Here we compare 9 point defects in crystals that contain indium by their maximum gap near the Fermi level, maximum atomic spin moment, maximum shift of a host atom and defect formation energy. Every value comes from a PBEsol calculation in VASP.

| crystal | crystal structure | defect | max. gap near the Fermi level (eV) | max. spin moment of an atom (μB) | max. shift of a host atom (Å) | defect formation energy (eV) |
|---|---|---|---|---|---|---|
| YAl2InN4 | P3m1 | Y vacancy, +3% biaxial strain in the (0001) plane, cell of 31 atoms | 0.55 | 0.51 | 1.10 | 9.280 |
| MgAlInO4 | Imma | Mg vacancy, cell of 27 atoms | 2.25 | 0.43 | 0.23 | 8.544 |
| In2Se3 | P6_1 | Se-on-In antisite (4-fold site), cell of 30 atoms | 0.26 | 0.26 | 0.13 | 3.523 |
| Ga2InN3 | I-4m2 | In vacancy, cell of 29 atoms | 0.37 | 0.41 | 0.11 | 5.803 |
| ScAl4InN6 | P3m1 | N vacancy (site 5 of 6), cell of 35 atoms | 1.23 | 0.15 | 0.08 | 4.290 |
| AlInO3 | R32 | In vacancy, cell of 39 atoms | 2.31 | 0.37 | 0.47 | 7.350 |
| ScAl2In3N6 | P3m1 | In vacancy (site 2 of 3), cell of 35 atoms | 0.30 | 0.50 | 0.16 | 6.217 |
| ScInN2 | P3m1 | N interstitial, cell of 37 atoms | 0.79 | 0.24 | 0.47 | 2.228 |
| ScZnInO4 | R3m | Zn-on-In antisite, cell of 28 atoms | 1.89 | 0.10 | 0.07 | 2.764 |

- The Y vacancy in YAl2InN4 has the largest maximum atomic spin moment in the table, 0.51 μB, while the Zn-on-In antisite in ScZnInO4 has the smallest, 0.10 μB.
- Where the defect formation energy is higher, the maximum atomic spin moment tends to be larger too.
- With a defect formation energy of 8.544 eV, the Mg vacancy in MgAlInO4 outranks the In vacancy in ScAl2In3N6 at 6.217 eV. Its maximum atomic spin moment, however, comes out smaller: 0.43 μB for the Mg vacancy in MgAlInO4 against 0.50 μB for the In vacancy in ScAl2In3N6.

These are neutral defects, with energies given for atoms exchanged with the pure elements.